Here we have 7 sheets that contain selenium, and for each of them the ionisation energy, band gap and electron affinity as calculated with optB86b-vdW. The calculations were run in VASP 6.6.1. The geometry of each crystal comes from an earlier relaxation with rev-vdW-DF2.

```json
[
  {"crystal": "Ge2SeS", "form": "single layer", "ionisation energy (eV)": 4.782, "band gap (eV)": 1.393, "electron affinity (eV)": 3.389},
  {"crystal": "GeSe", "form": "2 layers", "ionisation energy (eV)": 4.670, "band gap (eV)": 0.996, "electron affinity (eV)": 3.674},
  {"crystal": "WTeSe", "form": "2 layers", "ionisation energy (eV)": 4.942, "band gap (eV)": 1.071, "electron affinity (eV)": 3.871},
  {"crystal": "MoTeSe", "form": "single layer", "ionisation energy (eV)": 5.191, "band gap (eV)": 1.158, "electron affinity (eV)": 4.032},
  {"crystal": "PtSeS", "form": "3 layers", "ionisation energy (eV)": 5.320, "band gap (eV)": 0.345, "electron affinity (eV)": 4.975},
  {"crystal": "ZrSe2", "form": "2 layers", "ionisation energy (eV)": 5.697, "band gap (eV)": 0.348, "electron affinity (eV)": 5.349},
  {"crystal": "ZrSn2Se6", "form": "2 layers", "ionisation energy (eV)": 5.995, "band gap (eV)": 0.207, "electron affinity (eV)": 5.788}
]
```

The electron affinity and the band gap tend to run against each other. Where the electron affinity is larger, the band gap is mostly smaller. One exception is MoTeSe compared with GeSe. Although the electron affinity of MoTeSe is larger, at 4.032 eV against 3.674 eV, its band gap of 1.158 eV is larger than the 0.996 eV of GeSe. No crystal in the table exceeds Ge2SeS in band gap, which reaches 1.393 eV there, and none falls below ZrSn2Se6, at 0.207 eV.